### Maximum atomic spin moment and density of states near the Fermi level of films with (110) faces

This table gives calculated maximum atomic spin moment and density of states near the Fermi level for 8 films with (110) faces. The method is revPBE, and the calculations were done in FLEUR. Relaxation of the structures was done earlier, using PBEsol.

```
crystal	crystal structure	film	max. spin moment of an atom (μB)	DOS within 0.2 eV of the Fermi level (states/eV per atom)
NiRh4(110)	–	13 Å, Ni at the surface	0.597	1.531
Ti6Zn2HgSn3(110)	–	7 Å, Zn at the surface	0.724	0.855
Co(110)	fcc	8.6 Å	1.879	1.090
Ga2Fe3Ru3(110)	–	8 Å, Ru at the surface	2.318	0.963
GaFe3(110)	–	8 Å, Fe at the surface	2.546	0.913
FeCo2Ge(110)	Heusler	8.0 Å	2.909	0.533
Fe2CoPd(110)	P4/mmm	7.6 Å	2.997	0.868
Al2FeNi3(110)	–	12 Å, Fe at the surface	3.024	0.630
```

Crystals with a larger maximum atomic spin moment tend to have a lower density of states near the Fermi level. Compare Ga2Fe3Ru3(110) with Ti6Zn2HgSn3(110). With 2.318 μB against 0.724 μB, Ga2Fe3Ru3(110) has the larger maximum atomic spin moment. Its density of states near the Fermi level, however, is higher, at 0.963 states/eV per atom against 0.855 states/eV per atom. Among these crystals, NiRh4(110) has the highest density of states near the Fermi level (1.531 states/eV per atom) and FeCo2Ge(110) the lowest density of states near the Fermi level (0.533 states/eV per atom).